Values of band gap and energy above the bulk obtained for sheets that contain sulfur

The following table contains the band gap and energy above the bulk of 8 sheets that contain sulfur. These values were obtained by calculation with rVV10, run in the unnamed code.

| crystal | form | band gap (eV) | energy above the bulk (J/m²) |
|---|---|---|---|
| Mo2Te3S | 2 layers | 0.58 | 0.470 |
| TiSeS | 3 layers | 0.00 | 0.446 |
| NbS2 | 4 layers | 0.00 | 0.460 |
| WMoTe3S | 2 layers | 0.97 | 0.475 |
| SbS2 | 2 layers | 1.17 | 0.587 |
| PdS2 | 4 layers | 0.23 | 0.522 |
| TiS5 | 3 layers | 0.00 | 0.340 |
| TiTeS | single layer | 0.00 | 0.411 |

- The highest energy above the bulk in the table was that of SbS2 (0.587 J/m²), and the lowest was that of TiS5 (0.340 J/m²).
- Crystals with a higher energy above the bulk tended to have a larger band gap as well.
- Compared with Mo2Te3S, PdS2 had a higher energy above the bulk, 0.522 J/m² against 0.470 J/m², and yet a smaller band gap, 0.23 eV against 0.58 eV, contrary to the tendency.
- Averaged over the 3 crystals that contain titanium, the energy above the bulk was 0.399 J/m², and over the remaining ones 0.503 J/m².